## Calculated volume per atom, formation energy and maximum atomic spin moment for crystals of space group I4/mmm that contain oxygen

The following volume per atom, formation energy and maximum atomic spin moment of 9 crystals of space group I4/mmm that contain oxygen were calculated with VASP at the PBE+U level. The mean atomic mass is not a calculated result but follows from the formula.

```
crystal      volume per atom (Å³)  mean atomic mass (u)  formation energy (eV/atom)  max. spin moment of an atom (μB)
Ba5Cr2BiO10                 16.29                  64.4                      -2.577                              2.61
Sr3V2O7                     13.11                  39.7                      -2.978                              0.97
Gd2Ti2Te2O5                 18.97                  67.8                      -3.029                              6.86
CdCo6O8                     13.67                  39.6                      -1.131                              2.58
Gd2Ti2S2O5                  15.40                  50.4                      -3.284                              6.86
SrTa2Ni2O7                  12.69                  56.6                      -2.543                              0.97
Gd2Ti2Se2O5                 16.32                  58.9                      -3.200                              6.86
Sr3Mn2O7                    12.53                  40.4                      -2.609                              3.00
Ba2SrCr2O6                  15.23                  51.1                      -2.732                              2.92
```

The volume per atom of Gd2Ti2Te2O5, 18.97 Å³, is the largest volume per atom listed, while that of Sr3Mn2O7, 12.53 Å³, is the smallest volume per atom. In general, the volume per atom is larger where the mean atomic mass is higher. SrTa2Ni2O7 and CdCo6O8 go against this tendency: SrTa2Ni2O7 has the higher mean atomic mass (56.6 u against 39.6 u), yet its volume per atom is smaller (12.69 Å³ against 13.67 Å³).